**Crystals of space group Im-3m compared by elastic constant C12, volume per atom and elastic constant C44**

Here we collect calculated values of the elastic constant C12, volume per atom and elastic constant C44 for 17 crystals of space group Im-3m. Every value comes from PET-OMat-S calculations run in UPET.

| crystal | C12 (GPa) | volume per atom (Å³) | C44 (GPa) |
|---|---|---|---|
| In7Mo | 47 | 24.176 | 15 |
| NbAu7 | 138 | 18.121 | 32 |
| Ti4Pd7Ge6 | 115 | 15.998 | 40 |
| Au7W | 146 | 17.812 | 40 |
| Ag4Pt | 70 | 22.888 | 46 |
| FeAu7 | 137 | 17.510 | 49 |
| V3Mo5 | 154 | 14.828 | 53 |
| Ti4Co3Ni | 137 | 13.290 | 57 |
| InMo7 | 176 | 16.293 | 92 |
| Ag5W3 | 175 | 16.953 | 98 |
| TiAl3Co4 | 149 | 11.992 | 113 |
| Al4Co3Rh | 140 | 12.152 | 129 |
| Zn4CuRe3 | 220 | 14.010 | 131 |
| NiRu7 | 335 | 13.873 | 137 |
| CoRu7 | 324 | 13.945 | 138 |
| Al3Ni4Pt | 180 | 12.404 | 141 |
| PtRu7 | 353 | 14.493 | 150 |

Of the crystals listed, PtRu7 has the highest elastic constant C12 (353 GPa) and In7Mo the lowest (47 GPa). The elastic constant C12 and the elastic constant C44 tend to rise together: a higher elastic constant C12 mostly goes with a higher elastic constant C44.

One case running against this is Au7W, whose elastic constant C12 (146 GPa) exceeds that of Ti4Co3Ni (137 GPa) while its elastic constant C44 (40 GPa) is lower than that of Ti4Co3Ni (57 GPa). NbAu7 also departs from the pattern when set against Ag4Pt: its elastic constant C12 is higher (138 GPa against 70 GPa), yet its elastic constant C44 is lower (32 GPa against 46 GPa). With elastic constants C12 of 138 GPa and 140 GPa, NbAu7 and Al4Co3Rh are close in this respect, yet the elastic constant C44 is 32 GPa for the one and 129 GPa for the other. The 3 crystals that contain ruthenium have a mean elastic constant C12 of 337 GPa, the others a mean of 142 GPa.